Films with (010) faces and their ionisation energy and minimum direct gap

This table covers 8 films with (010) faces. For each crystal it gives the ionisation energy and minimum direct gap. The values come from calculations with PBEsol in VASP.

```
crystal,crystal structure,film,ionisation energy (eV),minimum direct gap (eV)
ScInN2(010),–,"9 Å, Sc at the surface",4.19,1.875
MgSb2(010),P2_1/m,8.1 Å,4.51,0.620
Si6As2N4O3(010),–,"8 Å, As at the surface",4.91,0.840
Ga2InAsP2(010),Imm2,18.0 Å,4.99,0.901
Zn2SiO4(010),Pbam,4.7 Å,5.18,1.718
Cd3HgTe4(010),Cm,11.5 Å,5.25,1.177
ZrHfS4(010),P2_1/m,7.5 Å,5.60,1.252
Al5InP6(010),Cm,5.9 Å,5.65,0.461
```

The ionisation energy ranges from 4.19 eV for ScInN2(010) to 5.65 eV for Al5InP6(010). In this table the minimum direct gap and the ionisation energy show no clear relation.